## Crystals of space group I-4m2 that contain oxygen: elastic constant C11 and mean nearest-neighbour distance

The table below gives the elastic constant C11 and mean nearest-neighbour distance of 12 crystals of space group I-4m2 that contain oxygen. All values come from MACE-MPA-0 calculations carried out in MACE 0.3.16.

```
crystal,C11 (GPa),mean nearest-neighbour distance (Å)
LuTaSi2O8,388.58,1.726
LuNbSiGeO8,358.05,1.776
ScNbSi2O8,339.45,1.720
HfGe2SnO8,325.53,1.826
TiNbSiGeO8,319.28,1.765
TaSi2BiO8,315.63,1.754
TaSi2SbO8,311.22,1.747
YTaGe2O8,309.24,1.838
LaTaGe2O8,280.29,1.858
TiTaO4,208.86,2.008
GdV2BiO8,182.92,1.852
CaZn2O3,164.87,2.066
```

The elastic constant C11 spans a range from 164.87 GPa for CaZn2O3 to 388.58 GPa for LuTaSi2O8. On the whole, the elastic constant C11 falls as the mean nearest-neighbour distance rises, although the trend admits exceptions. Compare LuNbSiGeO8 with TaSi2SbO8. The mean nearest-neighbour distance of LuNbSiGeO8 is larger (1.776 Å against 1.747 Å), while its elastic constant C11 is higher (358.05 GPa against 311.22 GPa). The tendency fails again for HfGe2SnO8 and TaSi2BiO8. HfGe2SnO8 has the larger mean nearest-neighbour distance, 1.826 Å against 1.754 Å, while its elastic constant C11 of 325.53 GPa remains higher than the 315.63 GPa we find for TaSi2BiO8. For LaTaGe2O8 the mean nearest-neighbour distance is 1.858 Å, for GdV2BiO8 it is 1.852 Å, almost the same. The elastic constant C11, in contrast, differs clearly: 280.29 GPa and 182.92 GPa. A mean elastic constant C11 of 338.70 GPa characterizes the 6 crystals that contain silicon, compared with 245.28 GPa for the others.